For 13 films with (100) faces, we calculated the density of states near the Fermi level and work function with LDA in Quantum ESPRESSO 7.5, and the results are collected below. For the structures, we used geometries relaxed with PBE.

| crystal | crystal structure | film | DOS within 0.2 eV of the Fermi level (states/eV per atom) | work function (eV) |
|---|---|---|---|---|
| TiW(100) | P2_1/m | 10.9 Å | 1.29 | 3.828 |
| Ti5Cu3Ag2(100) | – | 8 Å, Ag at the surface | 1.11 | 4.052 |
| AuPd(100) | P4/nmm | 8.6 Å | 1.03 | 5.411 |
| IrO2(100) | rutile | 11.4 Å | 0.83 | 6.513 |
| CoB(100) | – | 8 Å, Co at the surface | 0.73 | 4.736 |
| Zr2Al3Ir3(100) | – | 8 Å, Ir at the surface | 0.71 | 4.482 |
| ZrAl3(100) | – | 8 Å, Al at the surface | 0.70 | 4.372 |
| BaNi2P2(100) | I4/mmm | 5.9 Å | 0.64 | 3.559 |
| TiNiSi(100) | Pnma | 12.3 Å | 0.61 | 4.901 |
| CaPd2Ge2(100) | I4/mmm | 8.7 Å | 0.55 | 4.341 |
| TaNbAsP(100) | Imm2 | 10.2 Å | 0.50 | 4.927 |
| NiPdGe2(100) | Pmn2_1 | 8.8 Å | 0.50 | 4.844 |
| PdPtSiGe(100) | Pmn2_1 | 7.2 Å | 0.44 | 4.948 |

IrO2(100) has the largest work function in the table, at 6.513 eV, while BaNi2P2(100) has the smallest work function, at 3.559 eV. Across these crystals, the density of states near the Fermi level and the work function do not appear to be related in any obvious way.